A table of change in volume per atom and density of states near the Fermi level for point defects in crystals that contain oxygen

We calculated the change in volume per atom and density of states near the Fermi level of 15 point defects in crystals that contain oxygen with HISS in the unnamed plane-wave code and list the results below.

```
crystal	crystal structure	defect	change in volume (%)	DOS within 0.4 eV of the Fermi level (states/eV per atom)
Sr2RuO4	I4/mmm	25% Cl	32.584	0.10
RuO2	Pa-3	12.5% Bi	6.218	0.18
CdO	rock salt	As-doped, cell of 32 atoms	4.597	0.22
SrCu2O3	Cmmm	8.33% F	1.624	0.22
Ti2O3	R-3c	16.7% F	1.403	0.20
Ti2O	CdI2 type	F-doped, cell of 27 atoms	0.938	0.27
MgCu2O3	Pmmn	N-doped, cell of 48 atoms	0.608	0.18
SrCuO2	P4/mmm	12.5% Al	0.545	0.12
Ba2Nb5O9	P4/mmm	Ta-doped, cell of 32 atoms	-0.045	0.11
Nb4O5	P4_2/nmc	W-doped, cell of 36 atoms	-0.413	0.12
NbO	Pm-3m	8.33% W	-0.636	0.25
Ca2CuO3	Immm	Li-doped, cell of 30 atoms	-0.762	0.10
IrO2	rutile	25% Se	-1.277	0.23
Sc6In2O	Fm-3m	Si-doped, cell of 36 atoms	-1.556	0.80
Sr2Cu3O5	Cmmm	N-doped, cell of 40 atoms	-1.608	0.13
```

No consistent trend links the change in volume per atom to the density of states near the Fermi level here.